We look at the density and minimum optical phonon frequency of 17 crystals that contain nickel. The numbers are calculated, not measured. The method is SevenNet-0, and the program is SevenNet.

```json
[
  {"crystal": "Ca2VNiO6", "structure": "P4/mmm", "density (g/cm³)": 4.273, "min. optical phonon at Γ (cm⁻¹)": -206.65},
  {"crystal": "Y2AlNiO6", "structure": "R-3", "density (g/cm³)": 5.514, "min. optical phonon at Γ (cm⁻¹)": -76.39},
  {"crystal": "Ni2CuSn", "structure": "R3m", "density (g/cm³)": 9.299, "min. optical phonon at Γ (cm⁻¹)": -25.65},
  {"crystal": "NiAu2Sn3", "structure": "R-3c", "density (g/cm³)": 10.330, "min. optical phonon at Γ (cm⁻¹)": 26.42},
  {"crystal": "Ni3Si5As", "structure": "P3m1", "density (g/cm³)": 5.199, "min. optical phonon at Γ (cm⁻¹)": 28.28},
  {"crystal": "Ni7PtSiGe7", "structure": "Cm", "density (g/cm³)": 8.566, "min. optical phonon at Γ (cm⁻¹)": 42.08},
  {"crystal": "Ni3Ag3Sn2", "structure": "Pmm2", "density (g/cm³)": 9.489, "min. optical phonon at Γ (cm⁻¹)": 42.46},
  {"crystal": "MnFe2NiPt2", "structure": "P4/mmm", "density (g/cm³)": 13.762, "min. optical phonon at Γ (cm⁻¹)": 54.66},
  {"crystal": "CoNiPd2", "structure": "P-6m2", "density (g/cm³)": 10.129, "min. optical phonon at Γ (cm⁻¹)": 57.35},
  {"crystal": "SrZrNi2Sb2", "structure": "R3m", "density (g/cm³)": 6.413, "min. optical phonon at Γ (cm⁻¹)": 66.29},
  {"crystal": "Ni4Si3Ge", "structure": "P2_1/m", "density (g/cm³)": 6.482, "min. optical phonon at Γ (cm⁻¹)": 79.71},
  {"crystal": "YCo4Ni", "structure": "P-6m2", "density (g/cm³)": 7.673, "min. optical phonon at Γ (cm⁻¹)": 84.57},
  {"crystal": "TiCoNiSi6", "structure": "P3m1", "density (g/cm³)": 4.334, "min. optical phonon at Γ (cm⁻¹)": 87.15},
  {"crystal": "Fe2CoNi", "structure": "Cm", "density (g/cm³)": 8.641, "min. optical phonon at Γ (cm⁻¹)": 92.81},
  {"crystal": "FeNi3B4", "structure": "Cm", "density (g/cm³)": 7.094, "min. optical phonon at Γ (cm⁻¹)": 105.40},
  {"crystal": "Fe2Co3Ni3", "structure": "Pmmm", "density (g/cm³)": 8.789, "min. optical phonon at Γ (cm⁻¹)": 119.13},
  {"crystal": "CrNi2Mo", "structure": "P4/mmm", "density (g/cm³)": 8.982, "min. optical phonon at Γ (cm⁻¹)": 126.06}
]
```

Compare the minimum optical phonon frequency with the density. No clear pattern connects the two in this table. A phonon frequency below zero appears in this table. This sign denotes an imaginary frequency. So the structure is not stable in this form.